### Crystals that contain tantalum: formation energies

For 8 crystals that contain tantalum, formation energies were computed. The method was r2SCAN, and the program was the unnamed code. The table shows the results. No calculation is needed for the mean atomic mass. The formula gives it.

| crystal | structure | formation energy (eV/atom) | mean atomic mass (u) |
|---|---|---|---|
| HfTa | P-3m1 | 0.2683 | 179.7 |
| TaNbC2 | P-6 | −0.1921 | 74.5 |
| TaNbAl6 | P4/nmm | −0.4298 | 54.5 |
| Ta3Mo3C4N2 | P2 | −0.5734 | 75.6 |
| Ti3Ta3Al2C4 | P-3m1 | −0.8484 | 65.7 |
| HfTaNbC3 | P3m1 | −0.8846 | 81.4 |
| Ta2F | Fmmm | −0.9265 | 127.0 |
| TaO2 | Pa-3 | −2.5671 | 71.0 |

In this table, the formation energy does not follow the mean atomic mass in any clear way. The formation energy is highest for HfTa (0.2683 eV/atom) and lowest for TaO2 (−2.5671 eV/atom).